For 6 crystals that contain sodium I computed the band gap, mean nearest-neighbour distance and Fermi velocity with LDA in GPAW, and the results are collected in the table below.

```
crystal	band gap (eV)	mean nearest-neighbour distance (Å)	mean Fermi velocity (×10⁵ m/s)
NaSn (P4/mmm)	0.00	3.14	10.039
NaHg2 (P6/mmm)	0.00	2.94	9.597
NaTiAsCl (R3m)	0.00	2.60	2.652
Na2H (CdI2 type)	0.00	2.40	7.627
NaMoO2 (R-3m)	0.00	2.14	6.377
NaTiO2 (R-3m)	0.00	2.10	3.356
```

Crystals with a higher Fermi velocity tend to have a larger mean nearest-neighbour distance as well, though the trend is not strict. The trend breaks for NaMoO2 relative to NaTiAsCl, where a higher Fermi velocity (6.377 ×10⁵ m/s rather than 2.652 ×10⁵ m/s) comes with a mean nearest-neighbour distance that is smaller, namely 2.14 Å rather than 2.60 Å. The mean nearest-neighbour distance is largest for NaSn, at 3.14 Å, and smallest for NaTiO2, at 2.10 Å.